Maximum atomic spin moment, volume per atom and formation energy of crystals that contain calcium

For 19 crystals that contain calcium, we collect here the maximum atomic spin moment, volume per atom and formation energy as obtained from PBE calculations carried out in the unnamed plane-wave code.

```
crystal       structure  max. spin moment of an atom (μB)  volume per atom (Å³)  formation energy (eV/atom)
Ca4Sc2Mn2O11     P4/mmm                              2.27                  12.2                      −2.599
Ca2HfRuO6          C2/m                              1.09                  12.4                      −2.535
Ba2Ca2TiRuO8       Amm2                              1.01                  14.2                      −2.500
Ca2TaRuO6          I4/m                              0.58                  12.1                      −2.429
CaMnO2         I4_1/amd                              4.17                  12.4                      −2.077
CaLi2Mn3O8         R-3m                              2.47                  11.6                      −2.041
BaCaRuO4           I4mm                              0.46                  14.1                      −2.019
Ca2RuSnO6        P4/mmm                              1.03                  12.7                      −1.831
BaCaRu2O6         Fm-3m                              0.98                  12.6                      −1.690
Ca4VPS8            C2/m                              0.57                  21.6                      −1.200
CaCoPdP2          I-4m2                              1.09                  15.6                      −0.776
CaMn2Se4         spinel                              3.81                  25.3                      −0.732
CaFe2S4        I4_1/amd                              1.26                  18.5                      −0.648
CaNi4S8            R-3m                              0.88                  20.2                      −0.484
CaMgV2P4         P4/mmm                              1.11                  17.3                      −0.349
CaCoAgAs2         I-4m2                              1.26                  19.1                      −0.318
Ca3VAs2C          P-6m2                              1.64                  22.5                      −0.295
CaCdCoAs2         I-4m2                              1.41                  20.4                      −0.271
CaFe2Te4       I4_1/amd                              1.95                  28.3                      −0.190
```

- Of all entries, CaMnO2 shows the largest maximum atomic spin moment and BaCaRuO4 the smallest.
- Within this table, the maximum atomic spin moment and the formation energy show no clear relation to each other.
- With maximum atomic spin moments of 1.09 μB and 1.11 μB, Ca2HfRuO6 and CaMgV2P4 are almost alike in this respect, but their formation energies, −2.535 eV/atom and −0.349 eV/atom, are clearly apart.

As a rule, PBE slightly overestimates volumes, which makes the resulting densities slightly too low.